## Crystals that contain potassium, with calculated Debye temperature and elastic constant C12

For 13 crystals that contain potassium, the Debye temperature and elastic constant C12 were calculated with PET-OMAD-S, using UPET 0.3.1. The results are given in the following table.

```
crystal            elastic Debye temperature (K)  C12 (GPa)
K2TaNbO6 (Fm-3m)                          627.97      73.72
K2TaSbO6 (Fm-3m)                          605.81      70.54
KRh2P2 (I4/mmm)                           324.99      70.46
KO (P6_3/mmc)                             298.31      49.09
KLiO (I4/mmm)                             274.20      26.08
KLaS2 (R-3m)                              253.96      24.20
K2InAgCl6 (Fm-3m)                         194.54      21.23
K2HgO2 (I4/mmm)                           208.38      19.15
K3Cu3As2 (R-3m)                           212.60      12.43
K2SeBr6 (Fm-3m)                           142.32      11.06
KInTe2 (I4/mcm)                           148.78      10.89
K3Sb (P6_3/mmc)                           157.54      10.70
KLiTe (P4/nmm)                            205.68       7.95
```

As a tendency, the crystals whose elastic constant C12 is higher also show a higher Debye temperature. K2SeBr6 and KLiTe do not follow the tendency. The elastic constant C12 is 11.06 GPa for K2SeBr6 and 7.95 GPa for KLiTe, so higher for K2SeBr6, while the Debye temperature of K2SeBr6 (142.32 K) is lower than that of KLiTe (205.68 K). Averaged over the 5 crystals that contain oxygen, the elastic constant C12 is 47.72 GPa, against 21.11 GPa for the remaining crystals. K2TaSbO6 and KRh2P2 have nearly the same elastic constant C12 (70.54 GPa and 70.46 GPa) but clearly different values of Debye temperature (605.81 K and 324.99 K). The elastic constant C12 ranges from 7.95 GPa for KLiTe to 73.72 GPa for K2TaNbO6.